The net spin moments per atom of 16 crystals that contain sulfur were calculated with LDA in FLEUR, and the results are collected in the following table. The calculations were performed on structures relaxed beforehand with PBE. Unlike the other columns, the mean atomic mass is determined by the formula alone and was not calculated.

```json
[
  {"crystal": "FeBiAsS", "structure": "P4/nmm", "net moment per atom (μB)": 0.42, "mean atomic mass (u)": 93},
  {"crystal": "GdAgS2", "structure": "R3m", "net moment per atom (μB)": 1.75, "mean atomic mass (u)": 82},
  {"crystal": "LaGdSO2", "structure": "P3m1", "net moment per atom (μB)": 1.40, "mean atomic mass (u)": 72},
  {"crystal": "FeSbAsS", "structure": "P4/nmm", "net moment per atom (μB)": 0.40, "mean atomic mass (u)": 71},
  {"crystal": "NaDyS2", "structure": "R-3m", "net moment per atom (μB)": 1.25, "mean atomic mass (u)": 62},
  {"crystal": "LiDyS2", "structure": "R-3m", "net moment per atom (μB)": 1.25, "mean atomic mass (u)": 58},
  {"crystal": "Fe2SeS", "structure": "P2_1/m", "net moment per atom (μB)": 0.01, "mean atomic mass (u)": 56},
  {"crystal": "MnCu2SnS4", "structure": "I-42m", "net moment per atom (μB)": 0.60, "mean atomic mass (u)": 54},
  {"crystal": "MnS", "structure": "NiAs type", "net moment per atom (μB)": 0.00, "mean atomic mass (u)": 43},
  {"crystal": "MnS", "structure": "R-3m", "net moment per atom (μB)": 0.00, "mean atomic mass (u)": 43},
  {"crystal": "ZnCr2S4", "structure": "spinel", "net moment per atom (μB)": 0.85, "mean atomic mass (u)": 43},
  {"crystal": "NaCoCuS2", "structure": "P3m1", "net moment per atom (μB)": 0.43, "mean atomic mass (u)": 42},
  {"crystal": "NaNiCuS2", "structure": "P3m1", "net moment per atom (μB)": 0.00, "mean atomic mass (u)": 42},
  {"crystal": "MnCr2S4", "structure": "spinel", "net moment per atom (μB)": 1.57, "mean atomic mass (u)": 41},
  {"crystal": "LiMn2S4", "structure": "spinel", "net moment per atom (μB)": 0.71, "mean atomic mass (u)": 35},
  {"crystal": "NaVS2", "structure": "R-3m", "net moment per atom (μB)": 0.50, "mean atomic mass (u)": 35}
]
```

Neither a rising nor a falling trend of the net spin moment per atom with the mean atomic mass can be identified in these data. Averaged over the 3 crystals that contain iron, the net spin moment per atom is 0.28 μB. For the remaining crystals the mean is 0.79 μB. LaGdSO2 and FeSbAsS have nearly the same mean atomic mass (72 u and 71 u) but clearly different net spin moments per atom (1.40 μB and 0.40 μB).